For this table we took 16 crystals of three elements and ran MACE-MPA-0 calculations in MACE to get their density and mean nearest-neighbour distance. The mean atomic mass was simply worked out from each formula and was not part of the calculated results.

| crystal | structure | mean atomic mass (u) | density (g/cm³) | mean nearest-neighbour distance (Å) |
|---|---|---|---|---|
| CsPt2S3 | R-3m | 103.2 | 6.2 | 2.55 |
| Zr3HfS8 | P4/mmm | 59.1 | 4.8 | 2.70 |
| LiSbSe2 | P3m1 | 71.7 | 4.0 | 2.67 |
| Co4Cu5Si3 | P-43m | 53.1 | 6.6 | 2.33 |
| CaY2Se4 | spinel | 76.3 | 4.0 | 2.85 |
| In2Ni3Ag | P-6m2 | 85.6 | 8.2 | 2.61 |
| GeSnC14 | P-4m2 | 22.5 | 5.1 | 1.66 |
| NaLi5P2 | P3m1 | 15.0 | 1.5 | 2.54 |
| Mg2TiO4 | spinel | 22.9 | 3.5 | 1.93 |
| LaZnO2 | P4/mmm | 59.1 | 7.1 | 2.19 |
| NiPtSe2 | P-3m1 | 102.9 | 9.7 | 2.60 |
| GaBAs2 | R3m | 57.6 | 5.1 | 2.21 |
| ZrMo3N4 | P2/m | 54.4 | 8.5 | 2.19 |
| GaIn3S4 | Cmmm | 67.8 | 5.0 | 2.78 |
| LuGaO3 | R3m | 58.5 | 7.5 | 2.10 |
| SrIn2Pt | Cmcm | 128.1 | 8.5 | 2.91 |

On the whole, mean nearest-neighbour distance and mean atomic mass moved together here. Where the mean nearest-neighbour distance was larger, the mean atomic mass was mostly higher. An exception we marked was NaLi5P2. Its mean nearest-neighbour distance of 2.54 Å was larger than the 2.10 Å of LuGaO3, but its mean atomic mass of 15.0 u came out lower than the 58.5 u of LuGaO3.

GaIn3S4 and CsPt2S3 broke the pattern too: GaIn3S4 had the larger mean nearest-neighbour distance, 2.78 Å against 2.55 Å, yet its mean atomic mass was lower, 67.8 u against 103.2 u. With almost equal mean nearest-neighbour distances (2.55 Å for CsPt2S3, 2.54 Å for NaLi5P2), the two still differed clearly in mean atomic mass, 103.2 u against 15.0 u.